The following table holds static permittivity and mean nearest-neighbour distance of 12 crystals that contain oxygen, as computed with r2SCAN in the unnamed code.

```
crystal    structure  static relative permittivity  mean nearest-neighbour distance (Å)
BeTeO4           I-4                          5.17                                1.655
NaNbO3           R-3                         14.08                                1.983
LiNbO3          P4mm                         33.52                                1.922
RbBrO3           R3m                          5.90                                1.944
HfTi3O8         Amm2                         39.18                                1.883
ZrO2          Pca2_1                         25.85                                2.068
NbInO4          P2/c                         19.69                                1.955
Ca3Ta2O8        R-3m                         36.63                                1.946
SrSb2O6        P-31m                          8.70                                2.057
MgSnO3           R-3                          9.95                                2.038
TaBO4       I4_1/amd                         14.34                                1.564
Th4Se3SO4       I4mm                         25.30                                2.631
```

The mean nearest-neighbour distance spans from 1.564 Å for TaBO4 to 2.631 Å for Th4Se3SO4. We find no clear link between the mean nearest-neighbour distance and the static permittivity for these crystals. A close match in mean nearest-neighbour distance (2.068 Å for ZrO2, 2.057 Å for SrSb2O6) goes with a clear difference in static permittivity (25.85 against 8.70).